## Crystals that contain magnesium: bulk modulus, mean nearest-neighbour distance and maximum zone-centre phonon frequency without LO shift

Take 10 crystals that contain magnesium. Their bulk modulus, mean nearest-neighbour distance and maximum zone-centre phonon frequency without LO shift, as listed below, were obtained from MACE-MPA-0 calculations in MACE.

| crystal | bulk modulus (GPa) | mean nearest-neighbour distance (Å) | max. phonon at Γ, no LO shift (cm⁻¹) |
|---|---|---|---|
| MgZr4O8 (R-3m) | 104 | 2.1565 | 523 |
| MgScGa3CdO8 (R3m) | 151 | 2.0358 | 671 |
| MgPdF4 (Cmmm) | 91 | 2.0578 | 483 |
| MgTiSe3 (Cm) | 30 | 2.5381 | 279 |
| MgCu2SiO4 (P-3m1) | 137 | 1.8607 | 732 |
| CaNdMg4 (F-43m) | 32 | 3.2649 | 272 |
| MgCuSeS (P3m1) | 54 | 2.3791 | 344 |
| Mg6CdTe5Se2 (R3m) | 39 | 2.7294 | 283 |
| Mg2PbP2 (P-4m2) | 61 | 2.7304 | 247 |
| Mg2Cd2SeS3 (P3m1) | 49 | 2.5305 | 342 |

The mean nearest-neighbour distance and the bulk modulus tend to go opposite ways. A larger mean nearest-neighbour distance usually comes with a lower bulk modulus. There can be exceptions. Not every pair follows this. For Mg2PbP2, the mean nearest-neighbour distance is 2.7304 Å, above the 2.5381 Å of MgTiSe3. But the bulk modulus of Mg2PbP2 is 61 GPa, which is higher than the 30 GPa of MgTiSe3.